### Table of densities of states near the Fermi level for crystals that contain zirconium

In this experiment 21 crystals that contain zirconium were calculated with PBEsol in FLEUR, and their densities of states near the Fermi level are set out below. No relaxation was performed at this stage. The structures had already been relaxed with r2SCAN. Only the mean atomic mass is not a computed value. It is given by the formula of each crystal.

| crystal | structure | mean atomic mass (u) | DOS within 0.2 eV of the Fermi level (states/eV per atom) |
|---|---|---|---|
| ZrNi4Cu | F-43m | 64.92 | 0.63 |
| ZrTiN2 | P-6m2 | 41.78 | 0.29 |
| Sr2ZrTaO6 | P4/mmm | 54.34 | 0.19 |
| ZrTa3C4 | Cmmm | 85.26 | 0.31 |
| Zr3TaC4 | Pm-3m | 62.83 | 0.21 |
| Zr2Nb3C2N3 | R3m | 52.72 | 0.34 |
| ZrAlCu2 | Heusler | 61.32 | 0.32 |
| ZrTiMoN3 | I4mm | 46.18 | 0.49 |
| Zr2HfTiN4 | C2/m | 58.10 | 0.37 |
| ZrNi4Sn | F-43m | 74.12 | 0.97 |
| ZrTiVN3 | P3m1 | 38.68 | 0.51 |
| Zr3HfC3N | R3m | 62.78 | 0.17 |
| ZrAg | P4/nmm | 99.55 | 0.58 |
| Zr2Hf3N5 | R-3m | 78.80 | 0.33 |
| ZrS | rock salt | 61.64 | 0.68 |
| ZrW2N3 | P-3m1 | 83.49 | 0.44 |
| ZrHfRu4Si4 | P4/mmm | 78.63 | 0.41 |
| Zr2SnC | P6_3/mmc | 78.29 | 0.40 |
| ZrTa2N3 | P-3m1 | 82.52 | 0.37 |
| ZrTaNbSi6 | P2 | 59.29 | 0.22 |
| Zr2HfTiSi4 | Pmm2 | 65.14 | 0.44 |

ZrNi4Sn shows the highest density of states near the Fermi level in the table (0.97 states/eV per atom), Zr3HfC3N the lowest (0.17 states/eV per atom). Between mean atomic mass and density of states near the Fermi level the table reveals no consistent trend.